### Calculated outward shift of the neighbours and maximum shift of a host atom of point defects in crystals that contain carbon

Listed here are outward shift of the neighbours and maximum shift of a host atom for 21 point defects in crystals that contain carbon. They were obtained from calculations with UPET at the PET-MAD-S 1.6 level.

```
crystal    crystal structure                                                                  defect  mean outward shift of neighbours (Å)  max. shift of a host atom (Å)
WSiC2                    R3m                               C vacancy (4-fold site), cell of 27 atoms                                   0.0                          0.538
In2CO                   P3m1                      In vacancy (next to 3 C and 1 O), cell of 35 atoms                                   0.2                          0.520
Nb2Si3C5                P3m1                               C vacancy (site 2 of 5), cell of 39 atoms                                   0.0                          0.287
Zr3MoC4                 R-3m                       Mo-on-Zr antisite (site 1 of 2), cell of 32 atoms                                  −0.1                          0.251
Ta2Mo2CN3               P3m1                              Mo vacancy (site 1 of 2), cell of 31 atoms                                   0.1                          0.216
ZnSnTeC                  R3m                                     Sn-on-Zn antisite, cell of 28 atoms                                   0.0                          0.180
TaC              zinc blende                                            Ta vacancy, cell of 31 atoms                                   0.2                          0.172
SnGeSiC                 P3m1                                     Sn-on-Ge antisite, cell of 36 atoms                                   0.1                          0.152
TaSi4C5                 P3m1                                            Ta vacancy, cell of 39 atoms                                   0.0                          0.146
TiTa3C4                 Cmmm                              Ta vacancy (site 1 of 2), cell of 31 atoms                                   0.0                          0.130
ZrTa2C3                P-3m1                                            Zr vacancy, cell of 23 atoms                                   0.0                          0.116
Ta8C5                   R-3m                              Ta vacancy (4-fold site), cell of 25 atoms                                   0.0                          0.087
Zr2CN                   R-3m                                             C vacancy, cell of 27 atoms                                   0.1                          0.082
HfNb2CN2               P-3m1                                     Nb-on-Hf antisite, cell of 24 atoms                                   0.0                          0.077
TiNb2AlC2               P3m1                              Nb vacancy (site 1 of 4), cell of 47 atoms                                   0.0                          0.073
TiNbAlC                P-6m2  Ti vacancy, +0.5% biaxial strain in the (0001) plane, cell of 31 atoms                                   0.0                          0.072
ZrTaCN                   R3m                                             N vacancy, cell of 27 atoms                                   0.0                          0.055
Hf2TiAlC4               Pmmm                                     Hf-on-Ti antisite, cell of 32 atoms                                   0.1                          0.054
TaAl2C2             P6_3/mmc                                     Al-on-Ta antisite, cell of 40 atoms                                   0.0                          0.051
Ti2AlC              P6_3/mmc                                     Al-on-Ti antisite, cell of 32 atoms                                   0.0                          0.032
Nb3CN2                  Amm2                                       N-on-C antisite, cell of 30 atoms                                   0.0                          0.016
```

The outward shift of the neighbours and the maximum shift of a host atom show no consistent trend with respect to each other here. The 4 crystals that contain silicon have a mean maximum shift of a host atom of 0.281 Å. For the others the mean is 0.128 Å.